**Table of effective hole mass, effective electron mass and minimum direct gap: single layers**

The table below lists the effective hole mass, effective electron mass and minimum direct gap of 7 single layers. I calculated all values with optB86b-vdW in VASP. The geometries come from a prior relaxation with PBE+D3(BJ).

```
crystal  hole mass (mₑ)  electron mass (mₑ)  minimum direct gap (eV)
ZrS2              0.258                0.48                    1.659
MoS2              0.581                0.48                    1.790
Ga2TeSe           0.190                0.15                    1.198
Mo2Se3S           0.655                0.64                    1.576
HfS2              0.252                0.42                    2.039
MgH2O2            1.121                0.77                    2.956
SnS2              0.460                0.39                    1.780
```

In most cases, the crystal with the larger effective electron mass also has the larger effective hole mass. One counterexample is ZrS2 compared with SnS2. Its effective electron mass is larger (0.48 mₑ versus 0.39 mₑ), while its effective hole mass is smaller (0.258 mₑ versus 0.460 mₑ).